## Calculated mean nearest-neighbour distance and density for crystals of space group R-3 that contain oxygen

Here are 13 crystals of space group R-3 that contain oxygen with their mean nearest-neighbour distance and density. The values were calculated with PET-OMat-S, using UPET 0.3.1. The mean atomic mass column did not need any calculation, since it comes straight from the chemical formula.

| crystal | mean atomic mass (u) | mean nearest-neighbour distance (Å) | density (g/cm³) |
|---|---|---|---|
| Ba2LaSbO6 | 63.1 | 2.220 | 6.31 |
| LaTiO3 | 47.0 | 2.116 | 5.64 |
| Li8VO6 | 13.5 | 1.934 | 2.67 |
| LiTaO3 | 47.2 | 1.971 | 6.79 |
| NaY2FeO6 | 35.3 | 1.996 | 4.75 |
| LuScB2O6 | 33.8 | 1.549 | 5.19 |
| Na2TaNbO6 | 41.6 | 2.086 | 5.61 |
| Na2PtO6 | 37.5 | 1.733 | 5.25 |
| IrMo3O8 | 50.7 | 2.047 | 7.83 |
| TiIrO3 | 57.6 | 2.038 | 8.69 |
| La2MgWO6 | 58.2 | 2.136 | 7.40 |
| La4Zr2HfO12 | 58.3 | 2.149 | 6.94 |
| GaNiO3 | 35.3 | 1.951 | 5.91 |

As a rough guide, the crystals whose mean atomic mass is higher are mostly also the ones whose mean nearest-neighbour distance is larger. The tendency does not hold for TiIrO3 and LaTiO3. Although TiIrO3 has a higher mean atomic mass (57.6 u against 47.0 u), its mean nearest-neighbour distance (2.038 Å) is smaller than that of LaTiO3 (2.116 Å). The mean nearest-neighbour distance is largest for Ba2LaSbO6 (2.220 Å) and smallest for LuScB2O6 (1.549 Å).